Effective hole mass, minimum direct gap, lattice parameter a and maximum zone-centre phonon frequency without LO shift were calculated for 8 crystals of space group P312 that contain oxygen with PBE in VASP and are collected below.

```
crystal,hole mass (mₑ),minimum direct gap (eV),a (Å),"max. phonon at Γ, no LO shift (cm⁻¹)"
LiPtClO6,1.733,1.2,4.92,693
BaNbAsO6,1.589,2.0,5.22,708
CdMoSnO6,1.269,2.1,5.34,708
PbSbAsO6,0.675,2.4,5.19,654
MoGePbO6,0.637,0.8,5.18,727
NbPbAsO6,0.629,1.3,5.21,704
TaPbAsO6,0.615,1.5,5.21,725
NbGeAsO6,0.557,0.9,5.16,698
```

In most rows a larger minimum direct gap goes with a larger lattice parameter a. Counterexample: minimum direct gap of LiPtClO6 is larger than that of MoGePbO6 (1.2 eV, 0.8 eV), yet the lattice parameter a of LiPtClO6 is smaller (4.92 Å, 5.18 Å). CdMoSnO6 has the largest lattice parameter a in the table, 5.34 Å. LiPtClO6 has the smallest, 4.92 Å.